## Work function and mean nearest-neighbour distance of films with (010) faces that contain tellurium

The table below lists the work function and mean nearest-neighbour distance of 15 films with (010) faces that contain tellurium, all calculated with PBEsol in VASP 6.6.1.

| crystal | crystal structure | film | work function (eV) | mean nearest-neighbour distance (Å) |
|---|---|---|---|---|
| SnPb2TeSe2(010) | Immm | 6.5 Å | 3.69 | 2.994 |
| LaAsTe(010) | Pnma | 6.2 Å | 3.92 | 2.907 |
| RbHfAgTe3(010) | P2_1/m | 6.2 Å | 4.30 | 2.871 |
| Sn2Sb2Te4Se(010) | Cm | 9.1 Å | 4.51 | 2.861 |
| BiSb3Te6(010) | Cm | 6.4 Å | 4.64 | 2.847 |
| Sb2Te3(010) | Immm | 6.3 Å | 4.05 | 2.846 |
| AgIrTe4(010) | P2_1/c | 13.2 Å | 4.61 | 2.653 |
| RuTe2(010) | – | 13 Å, Te at the surface | 4.67 | 2.575 |
| PdPtTe4(010) | C2/m | 4.0 Å | 4.24 | 2.559 |
| IrTe2(010) | C2/m | 4.0 Å | 4.41 | 2.512 |
| PdPtTe2(010) | P2_1/m | 4.0 Å | 4.50 | 2.502 |
| HfPt2TeSe5(010) | Cm | 5.6 Å | 5.05 | 2.473 |
| CoTe2(010) | – | 9 Å, Te at the surface | 4.78 | 2.471 |
| Pt6Te5S(010) | Cm | 11.7 Å | 4.88 | 2.470 |
| Pt3TeSe4S(010) | Cm | 7.6 Å | 5.01 | 2.420 |

If you plot the mean nearest-neighbour distance against the work function, most points follow a falling trend, so a larger work function usually means a smaller mean nearest-neighbour distance. Not every pair follows the trend. Compare Sn2Sb2Te4Se(010) and PdPtTe4(010): the work function is 4.51 eV for Sn2Sb2Te4Se(010) and 4.24 eV for PdPtTe4(010), while the mean nearest-neighbour distance is 2.861 Å and 2.559 Å, so here the mean nearest-neighbour distance is larger for the crystal whose work function is larger. As for the work function, the two ends of the range are marked by HfPt2TeSe5(010) with 5.05 eV and by SnPb2TeSe2(010) with 3.69 eV.